# Results for sheets that contain sulfur: effective electron mass and energy above the bulk

The table lists the effective electron mass and energy above the bulk of 13 sheets that contain sulfur, all calculated with r2SCAN+D3(BJ) in the unnamed plane-wave code.

\begin{tabular}{lrrr}
\hline
crystal & form & electron mass (mₑ) & energy above the bulk (J/m²) \\
\hline
Cu2SO4 & 2 layers & 0.79 & 0.582 \\
WS2 & 2 layers & 0.30 & 0.472 \\
MoS2 & 2 layers & 0.43 & 0.463 \\
NbReMoS6 & 2 layers & 0.68 & 0.459 \\
WMoSe3S & single layer & 0.43 & 0.455 \\
W2MoSeS5 & single layer & 0.38 & 0.447 \\
ZrHf2TiS8 & 2 layers & 0.60 & 0.366 \\
SiS2 & 3 layers & 0.27 & 0.348 \\
Sb6Te4Se4S & 2 layers & 0.13 & 0.332 \\
InSbS & 2 layers & 0.23 & 0.318 \\
Sn2SeS3 & 2 layers & 0.37 & 0.307 \\
GeSnS4 & 3 layers & 0.25 & 0.297 \\
GaInS2 & 4 layers & 0.23 & 0.288 \\
\hline
\end{tabular}

The table shows a tendency for the energy above the bulk to rise along with the effective electron mass. Compare ZrHf2TiS8 and WS2: the effective electron mass is 0.60 mₑ for ZrHf2TiS8 and 0.30 mₑ for WS2, while the energy above the bulk is 0.366 J/m² and 0.472 J/m². Against the tendency, the energy above the bulk of ZrHf2TiS8 is lower. The comparison of GeSnS4 with Sb6Te4Se4S gives one more exception. With 0.25 mₑ, the effective electron mass of GeSnS4 is larger than the 0.13 mₑ of Sb6Te4Se4S, but the energy above the bulk of GeSnS4 is lower, 0.297 J/m² against 0.332 J/m². The energy above the bulk spans from 0.288 J/m² for GaInS2 to 0.582 J/m² for Cu2SO4.